## Survey of ionisation energy, minimum direct gap and electron affinity in films that contain oxygen

The table lists the ionisation energy, minimum direct gap and electron affinity of 9 films that contain oxygen, calculated with PBE+U in SIESTA. The geometries come from an earlier relaxation with PBEsol.

```
crystal	crystal structure	film	ionisation energy (eV)	minimum direct gap (eV)	electron affinity (eV)
Sr2HfTiO6(100)	I4/m	8.4 Å	5.88	3.3	2.622
HfTiO4(010)	P2_12_12	5.1 Å	6.57	3.2	3.377
VTlO3(010)	Pbcm	21.9 Å	6.68	2.9	3.826
TiO2(010)	Pbca	13.8 Å	7.66	2.8	4.866
TiGeO4(010)	Cmmm	6.4 Å	7.72	2.2	5.512
V2O5(010)	Pmmn	11.5 Å	6.34	1.9	4.826
NaCoO2(11-20)	R-3m	5.8 Å	3.54	1.0	2.656
ScIn2Cu3O6(010)	C2/m	14.8 Å	4.40	0.8	3.549
LiCoO2(11-20)	P6_3mc	7.0 Å	4.70	0.5	4.264
```

The electron affinity and the ionisation energy broadly increase together across the table. Compare LiCoO2(11-20) and HfTiO4(010). The electron affinity is larger for LiCoO2(11-20) (4.264 eV) than for HfTiO4(010) (3.377 eV), while the ionisation energy is lower for LiCoO2(11-20) (4.70 eV) than for HfTiO4(010) (6.57 eV).